**Computed density of states near the Fermi level, mean nearest-neighbour distance and formation energy for crystals that contain tantalum**

The table below lists 11 crystals that contain tantalum with their density of states near the Fermi level, mean nearest-neighbour distance and formation energy, all calculated with MS2 in VASP 6.6.1.

| crystal | structure | DOS within 0.2 eV of the Fermi level (states/eV per atom) | mean nearest-neighbour distance (Å) | formation energy (eV/atom) |
|---|---|---|---|---|
| Ta3Nb5 | Pmmm | 1.44 | 2.844 | -0.0004 |
| Ta3W5 | Pmmm | 0.49 | 2.743 | -0.0736 |
| Ta3Mo5 | Pmmm | 0.54 | 2.741 | -0.1208 |
| TiTaRu2 | P4/mmm | 0.68 | 2.664 | -0.5688 |
| Ta2AlRu3 | P4/mmm | 0.71 | 2.664 | -0.5586 |
| Ta3Pd | Pm-3n | 1.05 | 2.643 | -0.1683 |
| TaMoSi | P-62m | 0.34 | 2.550 | -0.4605 |
| ZrTa3C4 | Cmmm | 0.30 | 2.232 | -0.6886 |
| TaN | WC type | 0.03 | 2.221 | -1.2134 |
| TaNbN2 | P-6m2 | 0.05 | 2.219 | -1.2407 |
| Ta3MoC4 | Pm-3m | 0.39 | 2.213 | -0.3768 |

There is a tendency for the formation energy to be higher where the mean nearest-neighbour distance is larger. TiTaRu2 and Ta3MoC4 go against this: the mean nearest-neighbour distance of TiTaRu2 is larger (2.664 Å against 2.213 Å), yet its formation energy is lower (-0.5688 eV/atom against -0.3768 eV/atom).